This table holds the elastic constant C12, Poisson's ratio, elastic constant C33 and elastic constant C11 of 15 crystals that contain niobium, calculated with SevenNet-l3i5+D3(BJ) in SevenNet.

| crystal | structure | C12 (GPa) | Poisson's ratio | C33 (GPa) | C11 (GPa) |
|---|---|---|---|---|---|
| LuNbSi2O8 | I-4m2 | 89.59 | 0.32 | 464.98 | 402.05 |
| NbInSiGeO8 | I-4m2 | 81.99 | 0.34 | 425.17 | 341.47 |
| NbInGe2O8 | I-4m2 | 81.49 | 0.34 | 402.14 | 319.30 |
| Li2TaNbO6 | R-3 | 64.00 | 0.26 | 246.88 | 246.61 |
| KLiNbSbO6 | R3 | 53.66 | 0.24 | 239.01 | 223.47 |
| LiNbAgSbO6 | R3 | 92.03 | 0.29 | 234.49 | 251.76 |
| Sr2NbAlO6 | P4/mmm | 105.91 | 0.25 | 231.35 | 345.04 |
| NaLiNbSbO6 | R3 | 72.65 | 0.26 | 228.30 | 252.70 |
| Ba2SrNb2O8 | R-3m | 40.60 | 0.41 | 188.48 | 92.81 |
| Na2TaNbO6 | R3 | 82.56 | 0.30 | 186.88 | 216.16 |
| NaNbO3 | R3c | 78.80 | 0.34 | 172.92 | 191.42 |
| Na2NbBiO6 | R3 | 84.02 | 0.31 | 162.65 | 219.53 |
| LiTaNbAgO6 | R3 | 125.21 | 0.37 | 83.34 | 201.18 |
| KLiTaNbO6 | R3 | 102.81 | 0.30 | 76.86 | 197.95 |
| Nb2Mo2O11 | R-3m | 61.83 | 0.27 | 29.85 | 128.62 |

On the whole, the elastic constant C33 is higher where the elastic constant C11 is higher. I note LiTaNbAgO6 against Ba2SrNb2O8 as an exception: the elastic constant C11 is 201.18 GPa vs. 92.81 GPa, so the elastic constant C11 of LiTaNbAgO6 is higher, while its elastic constant C33, 83.34 GPa, is lower than the 188.48 GPa I get for Ba2SrNb2O8.

I see the same break in the pattern for Sr2NbAlO6 compared with Li2TaNbO6. Sr2NbAlO6 has a higher elastic constant C11, 345.04 GPa to 246.61 GPa, while its elastic constant C33 (231.35 GPa) is lower than that of Li2TaNbO6 (246.88 GPa). For NbInSiGeO8 I get an elastic constant C11 of 341.47 GPa and for Sr2NbAlO6 one of 345.04 GPa, so nearly the same. Their elastic constants C33, 425.17 GPa and 231.35 GPa, are clearly apart. Of all entries, LuNbSi2O8 comes out with the highest elastic constant C33 (464.98 GPa). The lowest elastic constant C33 is that of Nb2Mo2O11, at 29.85 GPa.